All values in the table were calculated with PBEsol in the unnamed code and give the mean nearest-neighbour distance, density of states near the Fermi level and bulk modulus of 6 crystals that contain barium.

<table>
<tr><th>crystal</th><th>structure</th><th>mean nearest-neighbour distance (Å)</th><th>DOS within 0.2 eV of the Fermi level (states/eV per atom)</th><th>bulk modulus (GPa)</th></tr>
<tr><td>Ba3InO</td><td>Pm-3m</td><td>2.933</td><td>0.92</td><td>36.4</td></tr>
<tr><td>BaPb5</td><td>P6/mmm</td><td>3.315</td><td>0.47</td><td>38.1</td></tr>
<tr><td>BaTiSe3</td><td>P4mm</td><td>2.652</td><td>0.28</td><td>61.9</td></tr>
<tr><td>BaTiSe3</td><td>cubic perovskite</td><td>2.700</td><td>0.36</td><td>67.5</td></tr>
<tr><td>BaTiS3</td><td>cubic perovskite</td><td>2.575</td><td>0.26</td><td>82.0</td></tr>
<tr><td>Ba2CeRuO6</td><td>Fm-3m</td><td>2.195</td><td>0.40</td><td>153.3</td></tr>
</table>

Of all entries, BaPb5 has the largest mean nearest-neighbour distance and Ba2CeRuO6 the smallest mean nearest-neighbour distance, with 3.315 Å and 2.195 Å. The crystals with a higher bulk modulus mostly have a smaller mean nearest-neighbour distance. One exception is BaPb5, whose bulk modulus (38.1 GPa) is higher than that of Ba3InO (36.4 GPa) while its mean nearest-neighbour distance (3.315 Å) is larger than that of Ba3InO (2.933 Å).